**Table of crystals that contain cadmium with computed volume per atom, Poisson's ratio and transverse speed of sound**

We computed volume per atom, Poisson's ratio and transverse speed of sound with r2SCAN in VASP for 10 crystals that contain cadmium, and the table gives the results. The mean atomic mass simply comes from the formula and is not an output of the calculations.

| crystal | volume per atom (Å³) | Poisson's ratio | mean atomic mass (u) | transverse speed of sound (km/s) |
|---|---|---|---|---|
| CdTe (rock salt) | 28.2 | 0.3179 | 120.0 | 1.78 |
| HgCdSe2 (R3m) | 29.3 | 0.3719 | 117.7 | 1.46 |
| Cd2TeSe (P-4m2) | 32.0 | 0.3565 | 107.8 | 1.61 |
| Cd2TeSe (Pmn2_1) | 32.0 | 0.3542 | 107.8 | 1.62 |
| CdHg4S5 (Imm2) | 26.0 | 0.3824 | 107.5 | 1.48 |
| In2CdSe4 (spinel) | 26.8 | 0.3608 | 94.0 | 1.79 |
| BeCdGe2As4 (I-4) | 22.5 | 0.2479 | 70.8 | 2.82 |
| MgCd (P4/mmm) | 20.9 | 0.3929 | 68.4 | 1.44 |
| SrCdO2 (P4/mmm) | 15.2 | 0.2726 | 58.0 | 3.09 |
| CdSiO3 (R-3c) | 9.2 | 0.2851 | 37.7 | 4.36 |

Of all entries, CdSiO3 has the highest transverse speed of sound, at 4.36 km/s, and MgCd the lowest, at 1.44 km/s. The transverse speed of sound and the Poisson's ratio tend to move in opposite directions: where the transverse speed of sound is higher, the Poisson's ratio is mostly lower. Look at In2CdSe4 and Cd2TeSe (Pmn2_1) to see that the rule is not strict: In2CdSe4 has a higher transverse speed of sound (1.79 km/s against 1.62 km/s), but a higher Poisson's ratio (0.3608 against 0.3542).